# Crystals of space group C2/m that contain molybdenum: longitudinal speed of sound, volume per atom and Young's modulus

The following 10 crystals of space group C2/m that contain molybdenum were calculated with EAM in LAMMPS, and the table gives their longitudinal speed of sound, volume per atom and Young's modulus.

| crystal | longitudinal speed of sound (km/s) | volume per atom (Å³) | Young's modulus (GPa) |
|---|---|---|---|
| Fe2Ni2Mo | 5.16 | 12.51 | 156.52 |
| FeNi2Mo2 | 5.13 | 13.32 | 171.70 |
| Ni2Mo3 | 5.25 | 14.31 | 196.58 |
| W6Mo | 5.32 | 15.86 | 394.92 |
| TiMo6 | 6.32 | 15.88 | 280.24 |
| Ti2Mo5 | 6.23 | 16.08 | 249.02 |
| TaW2Mo2 | 5.31 | 16.17 | 319.33 |
| TaW2Mo | 5.10 | 16.26 | 318.69 |
| Ta2W2Mo3 | 5.24 | 16.30 | 297.06 |
| Ta2WMo2 | 5.08 | 16.51 | 272.66 |

The highest longitudinal speed of sound in the table belongs to TiMo6 (6.32 km/s), the lowest to Ta2WMo2 (5.08 km/s). No clear dependence of the longitudinal speed of sound on the Young's modulus can be read from the table. For the 5 crystals in the table that contain tungsten, the longitudinal speed of sound averages 5.21 km/s. The remaining crystals average 5.62 km/s.